Table of densities of states near the Fermi level, calculated with LDA (VWN) in FLEUR, covering 8 crystals that contain magnesium. Before these runs the structures were relaxed with a different method, PBE. The mean atomic mass is not a calculated result but follows from the formula.

```
crystal      structure  mean atomic mass (u)  DOS within 0.2 eV of the Fermi level (states/eV per atom)
La2MgCu2        P4/mbm                  85.8                                                      0.977
Y2MgGe2         P4/mbm                  69.5                                                      0.293
LiMg            P4/mmm                  15.6                                                      0.416
LiMgSn        P6_3/mmc                  50.0                                                      0.387
Mg2Pb     antifluorite                  85.3                                                      0.111
MgFeCo2        Heusler                  49.5                                                      0.756
LuMgZn2        Heusler                  82.5                                                      0.353
Li2LuMg        Heusler                  53.3                                                      1.167
```

The density of states near the Fermi level does not follow the mean atomic mass in any obvious way across these crystals. The highest density of states near the Fermi level in the table is that of Li2LuMg (1.167 states/eV per atom), the lowest that of Mg2Pb (0.111 states/eV per atom).